Crystals of space group P4_2/mnm that contain fluorine: calculated volume per atom and density

For 9 crystals of space group P4_2/mnm that contain fluorine I calculated the volume per atom and density with PET-OMat-S, running the calculations in UPET. The results are in the table that follows. The mean atomic mass is given by the formula and does not depend on the calculations.

```
crystal  volume per atom (Å³)  mean atomic mass (u)  density (g/cm³)
Li2MnF6                10.725                 20.31              3.1
Li2CrF6                10.836                 19.98              3.1
MgF2                   11.358                 20.77              3.0
NiF2                   11.507                 32.23              4.7
ZnF2                   12.230                 34.46              4.7
FeF2                   12.796                 31.28              4.1
CrF2                   13.439                 30.00              3.7
MnF2                   13.806                 30.98              3.7
PdF2                   14.372                 48.14              5.6
```

As a tendency, the volume per atom and the mean atomic mass rise together in this table. Compare CrF2 with NiF2. Although CrF2 has the larger volume per atom, 13.439 Å³ against 11.507 Å³, its mean atomic mass of 30.00 u is lower than that of NiF2, 32.23 u. I find the largest volume per atom for PdF2, 14.372 Å³, and the smallest for Li2MnF6, 10.725 Å³.